Below are lattice parameter a, transverse speed of sound and elastic constant C11 for 8 crystals with the rock-salt structure. They come from calculations with optB88-vdW, carried out in SIESTA.

```
crystal,a (Å),transverse speed of sound (km/s),C11 (GPa)
TiN,4.2546,5.984,599.62
HfN,4.5458,3.365,594.93
ZrN,4.6068,4.499,522.99
ZnO,4.3096,3.684,307.60
ScS,5.2224,4.007,251.55
LaS,5.9068,2.710,200.96
SrO,5.1770,3.553,190.22
NaBr,5.9771,2.019,48.62
```

Broadly, a larger lattice parameter a comes with a lower elastic constant C11 in this table, although the pattern is not strict. For HfN and ZnO the order is different: HfN has the larger lattice parameter a (4.5458 Å versus 4.3096 Å), while its elastic constant C11 (594.93 GPa) is higher than that of ZnO (307.60 GPa).

TiN has the highest elastic constant C11 here, at 599.62 GPa, and NaBr the lowest, at 48.62 GPa. For TiN 599.62 GPa, ZrN 522.99 GPa, HfN 594.93 GPa, only one element changes, moving down a group, but the elastic constant C11 does not follow a single direction. For the 3 entries that contain nitrogen, the mean elastic constant C11 is 572.51 GPa. The remaining entries give 199.79 GPa.